# A table of maximum gap near the Fermi level, outward shift of the neighbours and maximum shift of a host atom for point defects in crystals that contain oxygen

Here, 11 point defects in crystals that contain oxygen are listed with their maximum gap near the Fermi level, outward shift of the neighbours and maximum shift of a host atom. Each value was computed with PBEsol in VASP.

```
crystal    crystal structure                                                     defect  max. gap near the Fermi level (eV)  mean outward shift of neighbours (Å)  max. shift of a host atom (Å)
AlGaO3                   R-3                        Ga-on-Al antisite, cell of 40 atoms                                 3.9                                  0.05                           0.07
Mg6ZnO7                 C2/m          Zn-on-Mg antisite (site 2 of 3), cell of 42 atoms                                 3.4                                  0.03                           0.03
ZnN2O6                  Pa-3                               Zn vacancy, cell of 35 atoms                                 3.2                                  0.12                           0.15
LaTaO4                P2_1/c                  O vacancy (site 4 of 4), cell of 23 atoms                                 2.9                                  0.03                           0.12
ZnSiO3                  C2/m        O vacancy (next to 3 Si and 1 Zn), cell of 29 atoms                                 2.5                                 −0.11                           0.60
Zr3PbO4F6              Fm-3m                                F vacancy, cell of 27 atoms                                 2.2                                  0.12                           0.16
AlInO3              P6_3/mmc                        In-on-Al antisite, cell of 30 atoms                                 2.1                                  0.19                           0.21
HfGeO4                  Cmmm        O vacancy (next to 1 Ge and 2 Hf), cell of 23 atoms                                 1.8                                 −0.12                           0.53
SiGe2SnO8               Cmmm  O vacancy (next to 1 Ge, 1 Si and 1 Sn), cell of 23 atoms                                 1.7                                 −0.06                           0.50
Ta3NbO10                  Pm                 O vacancy (site 8 of 10), cell of 27 atoms                                 1.6                                 −0.02                           0.16
BaSn2PbO6               Amm2                  O vacancy (2-fold site), cell of 29 atoms                                 0.5                                 −0.11                           0.45
```

In most cases, a larger maximum shift of a host atom goes with a smaller maximum gap near the Fermi level. Comparing the O vacancy in ZnSiO3 and the O vacancy in Ta3NbO10 shows an exception. The maximum shift of a host atom is larger for the O vacancy in ZnSiO3 (0.60 Å) than for the O vacancy in Ta3NbO10 (0.16 Å). The maximum gap near the Fermi level, however, is larger for the O vacancy in ZnSiO3 (2.5 eV) than for the O vacancy in Ta3NbO10 (1.6 eV). A mean maximum gap near the Fermi level of 3.0 eV is found for the 3 crystals that contain zinc. The remaining crystals give a mean of 2.1 eV.